For 7 films with (111) faces, the work function, density of states near the Fermi level and maximum atomic spin moment were calculated with PBE, using GPAW 26.7.0. The values are collected below. Before these calculations, the structures had been relaxed with PBEsol.

| crystal | crystal structure | film | work function (eV) | DOS within 0.2 eV of the Fermi level (states/eV per atom) | max. spin moment of an atom (μB) |
|---|---|---|---|---|---|
| Ni(111) | fcc | 8.0 Å | 5.11 | 1.70 | 0.7 |
| Ni3Mo2Si4(111) | – | 9 Å, Mo at the surface | 4.00 | 0.62 | 1.4 |
| CoCu3(111) | Cu3Au type | 6.1 Å | 4.82 | 1.04 | 1.4 |
| Co(111) | fcc | 8.0 Å | 3.82 | 0.79 | 1.7 |
| Fe(111) | bcc | 14.6 Å | 3.97 | 1.09 | 2.7 |
| Fe3Pt(111) | – | 8 Å, Pt at the surface | 4.91 | 1.20 | 2.8 |
| La2MnGa3Cd3(111) | – | 10 Å, Cd at the surface | 3.85 | 0.98 | 3.0 |

No crystal here has a work function above that of Ni(111), which is 5.11 eV, and none has one below that of Co(111), which is 3.82 eV. The density of states near the Fermi level and the work function tend to go together. A higher density of states near the Fermi level usually comes with a larger work function. One case against the tendency: La2MnGa3Cd3(111) has a density of states near the Fermi level of 0.98 states/eV per atom and Ni3Mo2Si4(111) one of 0.62 states/eV per atom, but the work function of La2MnGa3Cd3(111) (3.85 eV) is smaller than that of Ni3Mo2Si4(111) (4.00 eV).